**Calculated net spin moment per atom and density of states near the Fermi level of crystals of space group Cmmm that contain nickel**

We used VASP 6.6.1 with SCAN to calculate the net spin moment per atom and density of states near the Fermi level of 6 crystals of space group Cmmm that contain nickel. The table shows the values. The crystal structures had been relaxed beforehand with PBEsol.

| crystal | net moment per atom (μB) | DOS within 0.2 eV of the Fermi level (states/eV per atom) |
|---|---|---|
| Mn3Ni2Pt | 2.3 | 0.33 |
| Fe3Ni2Pt | 1.7 | 0.54 |
| MnFe2Ni5 | 1.6 | 0.66 |
| MnCo2Ni5 | 1.3 | 0.80 |
| Co2NiPt | 1.2 | 0.71 |
| MnNi5Pt2 | 1.1 | 0.69 |

- The density of states near the Fermi level ranges from 0.33 states/eV per atom for Mn3Ni2Pt to 0.80 states/eV per atom for MnCo2Ni5.
- Crystals with a higher density of states near the Fermi level mostly have a smaller net spin moment per atom.
- An exception is MnCo2Ni5. Its density of states near the Fermi level is higher than that of MnNi5Pt2 (0.80 states/eV per atom against 0.69 states/eV per atom), but its net spin moment per atom is larger: 1.3 μB against 1.1 μB.